Calculated lattice parameter c and density of states near the Fermi level for crystals of space group P-62m that contain germanium

In this example, the unnamed code and r2SCAN were used to calculate the lattice parameter c and density of states near the Fermi level for 12 crystals of space group P-62m that contain germanium, and the results are collected in the table below. The mean atomic mass in the table is not a calculated result. It follows directly from the chemical formula.

| crystal | c (Å) | DOS within 0.2 eV of the Fermi level (states/eV per atom) | mean atomic mass (u) |
|---|---|---|---|
| Ti6Si2Ge | 3.462 | 0.567 | 46.2 |
| Zr6GeBi2 | 3.994 | 0.428 | 115.3 |
| Ta6Si2Ge | 3.409 | 0.825 | 134.9 |
| ScRhGe | 3.840 | 0.359 | 73.5 |
| Fe6Ge2C | 2.936 | 0.416 | 54.7 |
| TiRuGe | 3.607 | 0.556 | 73.9 |
| Ni2Ge | 2.932 | 0.310 | 63.3 |
| Cu2Ge | 2.761 | 0.293 | 66.6 |
| ZrTiGe | 3.740 | 0.572 | 70.6 |
| ScRuGe | 3.465 | 0.273 | 72.9 |
| Pt2Ge | 3.563 | 0.202 | 154.3 |
| Ti2Ge | 3.517 | 0.564 | 56.1 |

Looking down the column, Ta6Si2Ge has the highest density of states near the Fermi level in the table (0.825 states/eV per atom), while Pt2Ge has the lowest (0.202 states/eV per atom). It is worth checking whether lattice parameter c and density of states near the Fermi level are related. For these crystals, no clear link can be seen.